For each of 9 crystals that contain lithium, we calculated the volume per atom and electron mean free path at 300 K with PBEsol, using the unnamed plane-wave code.

| crystal | structure | volume per atom (Å³) | electron mean free path at 300 K (nm) |
|---|---|---|---|
| BaLi | CsCl type | 40.94 | 4 |
| LiMg | P4/mmm | 19.88 | 16 |
| LiAl | Fd-3m | 15.77 | 12 |
| LiTiS2 | P-3m1 | 15.25 | 2 |
| LiAg | CsCl type | 15.05 | 14 |
| Li3Zn2 | R-3m | 14.60 | 8 |
| Li2TiAl | Heusler | 14.47 | 3 |
| LiPd7 | Fm-3m | 14.24 | 7 |
| LiPd | WC type | 13.50 | 32 |

BaLi has the largest volume per atom in the set, at 40.94 Å³, while the smallest volume per atom belongs to LiPd, at 13.50 Å³. Across the table, the volume per atom does not follow the electron mean free path at 300 K in any obvious way.